Results for crystals of space group R-3m that contain oxygen: elastic constant C11, transverse speed of sound, mean nearest-neighbour distance and longitudinal speed of sound

Entries: 8 crystals of space group R-3m that contain oxygen. Columns: elastic constant C11, transverse speed of sound, mean nearest-neighbour distance and longitudinal speed of sound, as calculated with PET-OMat-S in UPET.

\begin{tabular}{lrrrr}
\hline
crystal & C11 (GPa) & transverse speed of sound (km/s) & mean nearest-neighbour distance (Å) & longitudinal speed of sound (km/s) \\
\hline
AuAsO2 & 123.56 & 1.62 & 2.096 & 4.0 \\
AuPO2 & 131.16 & 1.90 & 2.094 & 4.3 \\
PtGeO2 & 160.77 & 2.09 & 2.064 & 4.5 \\
CaPd4O8 & 166.67 & 2.54 & 2.082 & 4.9 \\
Li3Ni3RuO8 & 205.71 & 3.07 & 1.991 & 5.6 \\
Li4Cr3NiO8 & 273.76 & 3.68 & 2.046 & 6.8 \\
HfVO4 & 397.55 & 3.72 & 2.108 & 7.0 \\
MgCoO2 & 289.76 & 4.55 & 2.123 & 7.5 \\
\hline
\end{tabular}

- The elastic constant C11 spans 123.56 GPa (AuAsO2) to 397.55 GPa (HfVO4).
- The elastic constant C11 and the longitudinal speed of sound tend to rise together, with some exceptions.
- Not every pair follows this. For HfVO4 the elastic constant C11 is 397.55 GPa, for MgCoO2 it is 289.76 GPa, yet the longitudinal speed of sound of HfVO4, at 7.0 km/s, is lower than the 7.5 km/s of MgCoO2.